Cohesive energies, computed for crystals of the NiAs type

Below you'll find the cohesive energies of 7 crystals of the NiAs type. Everything was calculated in VASP 6.6.1 at the PBEsol level. Before any of this, the crystal structures were relaxed using r2SCAN. Just to be clear, the mean atomic mass comes from the formula, not from the calculations.

| crystal | mean atomic mass (u) | cohesive energy (eV/atom) |
|---|---|---|
| MgS | 28.18 | 4.00 |
| MgTe | 75.95 | 3.11 |
| SrO | 51.81 | 5.32 |
| AlN | 20.49 | 5.83 |
| MgSe | 51.64 | 3.61 |
| CaTe | 83.84 | 4.09 |
| BaO | 76.66 | 5.34 |

Sorting by mean atomic mass doesn't put cohesive energy in any recognisable order here. The mean atomic mass of MgTe is 75.95 u, that of BaO is 76.66 u, so hardly any difference. Their cohesive energy, though, is 3.11 eV/atom versus 5.34 eV/atom.